Calculations with PBE in CP2K give the lattice parameter b, lattice parameter a and formation energy of the 11 crystals of space group Pm that contain carbon shown in the table.

```
crystal       b (Å)  a (Å)  formation energy (eV/atom)
Ti4NbRuC3N3   3.064  5.249                     -0.9393
NbMoCN        3.006  5.213                     -0.5076
ZrHf3SiCN2    3.340  5.865                     -1.1297
Si5C3         3.182  5.754                      0.2681
ZrHf3C2N2     3.246  5.630                     -1.5338
Si3SnPbC3     3.251  5.301                      0.3217
TaNb2CN2      2.928  5.234                     -0.9124
ZrHf3Nb2C3N3  3.229  5.610                     -1.3295
HfTa2WMo2C6   3.139  5.452                     -0.3905
Ti4Ru2C3N3    3.085  5.353                     -0.6444
HfTa2Mo3C6    3.142  5.456                     -0.3937
```

ZrHf3SiCN2 has the largest lattice parameter a in the table, at 5.865 Å, and NbMoCN the smallest, at 5.213 Å. The lattice parameter a broadly follows the lattice parameter b: crystals whose lattice parameter b is larger mostly have a larger lattice parameter a. Although the lattice parameter b of Si3SnPbC3 is larger than that of Si5C3 (3.251 Å against 3.182 Å), its lattice parameter a is smaller (5.301 Å against 5.754 Å). The mean lattice parameter a is 5.702 Å for the 3 crystals that contain zirconium and 5.377 Å for the remainder.